### Crystals that contain cadmium, with volume per atom and density

Listed: volume per atom and density of 7 crystals that contain cadmium, computed with PBEsol in VASP. Mean atomic masses are taken from the formulas, not from the calculations.

| crystal | structure | mean atomic mass (u) | volume per atom (Å³) | density (g/cm³) |
|---|---|---|---|---|
| Cd7Se2S5 | I-4m2 | 79 | 25.75 | 5.1 |
| Be5Cd | R32 | 26 | 10.25 | 4.3 |
| Ba2CdTeS6 | I4/m | 71 | 25.66 | 4.6 |
| ZnCdAsCl | R3m | 72 | 25.47 | 4.7 |
| NaLaZn2Cd2P4 | Pm | 64 | 20.84 | 5.1 |
| CdSe | P4_2/mnm | 96 | 29.75 | 5.3 |
| Zn2Cd2TeSe3 | R3m | 90 | 26.68 | 5.6 |

A tendency is seen: as the volume per atom rises, the mean atomic mass mostly rises with it. Compare Ba2CdTeS6 (volume per atom 25.66 Å³, mean atomic mass 71 u) with ZnCdAsCl (volume per atom 25.47 Å³, mean atomic mass 72 u). Ba2CdTeS6 has the larger volume per atom, yet the lower mean atomic mass. Averaged over the 3 crystals that contain selenium, the volume per atom is 27.39 Å³. Over the remaining crystals it is 20.55 Å³.